# Shear modulus, Poisson's ratio and Debye temperature computed for crystals of space group C2/m

We calculate the shear modulus, Poisson's ratio and Debye temperature of 13 crystals of space group C2/m with r2SCAN in the unnamed code, and the following table reports the results. Whether every crystal considered here can be made lies beyond what such calculations show. A few exist only on paper.

| crystal | shear modulus (GPa) | Poisson's ratio | elastic Debye temperature (K) |
|---|---|---|---|
| GeSn2Te4 | 16 | 0.31 | 171.67 |
| LaGa2Ag3O6 | 38 | 0.36 | 325.76 |
| SiSn | 42 | 0.23 | 335.81 |
| ZnSnO3 | 51 | 0.34 | 411.52 |
| HfZn3Al2Ga | 54 | 0.25 | 361.26 |
| NbO2 | 59 | 0.35 | 479.19 |
| MnRu5Sn6 | 66 | 0.30 | 333.97 |
| Si5Ge | 67 | 0.21 | 579.51 |
| IrGe | 93 | 0.30 | 343.07 |
| ReGe2 | 105 | 0.25 | 397.40 |
| MoP2 | 126 | 0.22 | 618.91 |
| Mg2VO3 | 126 | 0.21 | 841.98 |
| Ti2Co3PtIr2 | 159 | 0.25 | 480.36 |

On the whole, the shear modulus grows with the Debye temperature, although the trend admits exceptions. One exception concerns ZnSnO3 and MnRu5Sn6: ZnSnO3 has the higher Debye temperature, 411.52 K compared with 333.97 K, but its shear modulus, 51 GPa, is lower than the 66 GPa of MnRu5Sn6. Another exception involves NbO2 and IrGe. Although NbO2 has the higher Debye temperature of the two, 479.19 K compared with 343.07 K, its shear modulus (59 GPa) is lower than that of IrGe (93 GPa).